## Point defects in crystals that contain nickel: distance to the site's neighbours, substitution energy and change in volume per atom

The table below lists 12 point defects in crystals that contain nickel with their distance to the site's neighbours, substitution energy and change in volume per atom, all calculated with PET-OMat-S in UPET 0.3.1.

| crystal | crystal structure | defect | mean distance to neighbours (Å) | substitution energy (eV) | change in volume (%) |
|---|---|---|---|---|---|
| NiSi | P2_13 | Bi-doped, cell of 32 atoms | 2.8065 | 2.912 | 6.78 |
| NiCN2 | Cmcm | As-doped, cell of 32 atoms | 1.7788 | 2.699 | 4.79 |
| CoNi2RuSi8 | P4/mmm | Au-doped, cell of 24 atoms | 2.5468 | 1.611 | 3.30 |
| Co2NiSi6 | P-3m1 | Zn-doped, cell of 36 atoms | 2.4274 | 0.959 | 0.99 |
| FeNi6Pt | P4/mmm | Ag-doped, cell of 32 atoms | 2.6009 | 0.947 | 0.33 |
| Al3CoNi2 | P-3m1 | Zn-doped, cell of 36 atoms | 2.5257 | 0.812 | 0.02 |
| Y2NiPtBi2 | R3m | Co-doped, cell of 24 atoms | 2.8090 | 0.684 | -0.29 |
| Al4Co2NiIr | P4/mmm | Fe-doped, cell of 32 atoms | 2.6597 | 0.459 | -0.21 |
| Co3Ni2Si10 | C2/m | Fe-doped, cell of 30 atoms | 2.3086 | 0.347 | -0.12 |
| NiPtSi2 | Pmn2_1 | Pd-doped, cell of 32 atoms | 2.6647 | -0.173 | 1.26 |
| FeNi3 | Cu3Au type | Pt-doped, cell of 32 atoms | 2.5584 | -0.252 | 1.71 |
| Fe8Co3Ni | Pm-3m | In-doped, cell of 24 atoms | 2.4939 | -0.293 | 2.00 |

In this table there is no clear relation between the change in volume per atom and the distance to the site's neighbours.

These are neutral defects, and the energies refer to exchange of atoms with the pure elements.